Table of densities for crystals of space group Fm-3m

I ran LDA calculations in VASP for 16 crystals of space group Fm-3m, and the table gives the densities that came out of them. Unlike the other columns, the mean atomic mass follows from the formula alone.

| crystal | density (g/cm³) | mean atomic mass (u) |
|---|---|---|
| Cs3BiF6 | 5.1 | 72.17 |
| ScAu3 | 15.3 | 158.97 |
| AlCu3 | 7.8 | 54.41 |
| Li3Mg | 1.0 | 11.28 |
| K2LiAsF6 | 3.6 | 27.40 |
| SrCd3 | 7.5 | 106.21 |
| GaP3 | 4.6 | 40.66 |
| CaPbF6 | 3.9 | 45.16 |
| NaCa3 | 1.6 | 35.81 |
| RbTl3 | 9.9 | 174.65 |
| MgCd3 | 7.6 | 90.38 |
| Tc3Sn | 11.3 | 102.43 |
| ScCu3 | 7.4 | 58.90 |
| K2LiAlF6 | 3.4 | 22.61 |
| ScAg3 | 9.0 | 92.14 |
| ZnHg3 | 13.3 | 166.79 |

I find the highest density for ScAu3, 15.3 g/cm³, and the lowest for Li3Mg, 1.0 g/cm³. As a tendency, the density and the mean atomic mass rise together in this table.

Compare ScAu3 with RbTl3. Although ScAu3 has the higher density, 15.3 g/cm³ against 9.9 g/cm³, its mean atomic mass of 158.97 u is lower than that of RbTl3, 174.65 u. Compared with ScAu3, RbTl3 has the heavier atoms and still the lower density, because its volume per atom of 29.4 Å³ exceeds the 17.2 Å³ of ScAu3. For ScCu3 7.4 g/cm³, ScAg3 9.0 g/cm³, ScAu3 15.3 g/cm³, where one element is replaced by the next heavier member of its group, the density goes up every time.

As a rule, LDA underestimates volumes slightly and therefore overestimates densities slightly.